# Results for films that contain selenium: electron affinity and band gap

For 14 films that contain selenium, the electron affinity and band gap were calculated with PBE using Quantum ESPRESSO, and the results are collected in the table below.

| crystal | crystal structure | film | electron affinity (eV) | band gap (eV) |
|---|---|---|---|---|
| PtSnSe(001) | P2_13 | 9.5 Å | 4.6 | 0.43 |
| CuSbSe2(010) | Pnma | 8.1 Å | 4.5 | 0.43 |
| GaTlTeSe(100) | P4/mbm | 8.5 Å | 4.7 | 0.81 |
| NaSbSeS(11-20) | R3m | 10.2 Å | 3.6 | 1.07 |
| Zn4HgTeSe4(100) | Imm2 | 8.4 Å | 4.3 | 1.12 |
| ZnHgSe2(11-20) | P3m1 | 8.5 Å | 4.5 | 1.17 |
| Sc4Se2SO3(100) | C2 | 4.4 Å | 3.6 | 1.77 |
| Zn4CdSe5(100) | I-4m2 | 4.1 Å | 3.6 | 2.10 |
| Zn2SeS(11-20) | R3m | 5.9 Å | 3.7 | 2.15 |
| Y2SeO2(11-20) | P-3m1 | 3.8 Å | 2.6 | 2.33 |
| MgZnSeS(11-20) | P3m1 | 12.1 Å | 3.7 | 2.34 |
| Zn4TeSeS2(010) | Cm | 4.0 Å | 3.2 | 2.59 |
| Y2Al2SeO5(11-20) | – | 11 Å, Se at the surface | 4.2 | 2.75 |
| Si3Se2O4(100) | – | 8 Å, Se at the surface | 2.3 | 3.42 |

Y2SeO2(11-20) and MgZnSeS(11-20) have almost the same band gap (2.33 eV and 2.34 eV) but clearly different values of electron affinity (2.6 eV and 3.7 eV). The band gap and the electron affinity broadly move in opposite directions: crystals with a larger band gap mostly show a smaller electron affinity. Compare Y2Al2SeO5(11-20) with NaSbSeS(11-20): the former has the larger band gap, at 2.75 eV against 1.07 eV, but its electron affinity of 4.2 eV is larger than the 3.6 eV of NaSbSeS(11-20).